**Computed mean nearest-neighbour distance and elastic constant C11 for crystals that contain silicon**

Calculated values, LDA in SIESTA 5.4.2: mean nearest-neighbour distance and elastic constant C11 for 11 crystals that contain silicon, one row per crystal. Mean atomic masses follow from the formulas alone.

| crystal | mean nearest-neighbour distance (Å) | C11 (GPa) | mean atomic mass (u) |
|---|---|---|---|
| SiSn (zinc blende) | 2.5852 | 102 | 73.40 |
| SiPbSbAs (R3m) | 2.5086 | 65 | 107.99 |
| Si2GeSn (P-4m2) | 2.4610 | 138 | 61.88 |
| VIrSi (half-Heusler) | 2.4534 | 306 | 90.42 |
| VRuSi (half-Heusler) | 2.4406 | 238 | 60.03 |
| MnSi (CsCl type) | 2.3827 | 376 | 41.51 |
| SiSeS (P3m1) | 2.3683 | 190 | 46.37 |
| Si7Ge (I-42m) | 2.3542 | 150 | 33.65 |
| TaSiC2 (R3m) | 1.9469 | 410 | 58.26 |
| ScNbSiGeO8 (I-4m2) | 1.7457 | 400 | 30.55 |
| Si3N4 (P6_3/m) | 1.7274 | 417 | 20.04 |

Where the mean nearest-neighbour distance is larger, the elastic constant C11 is usually lower. The rule is not strict. Compare VIrSi and Si7Ge. The mean nearest-neighbour distance of VIrSi is larger (2.4534 Å against 2.3542 Å), and still its elastic constant C11 is higher (306 GPa against 150 GPa).

For MnSi and Si7Ge the mean nearest-neighbour distance is almost the same (2.3827 Å, 2.3542 Å). The elastic constant C11 is not: 376 GPa for MnSi, 150 GPa for Si7Ge. Of all rows, Si3N4 shows the highest elastic constant C11, at 417 GPa. The lowest elastic constant C11 belongs to SiPbSbAs, at 65 GPa.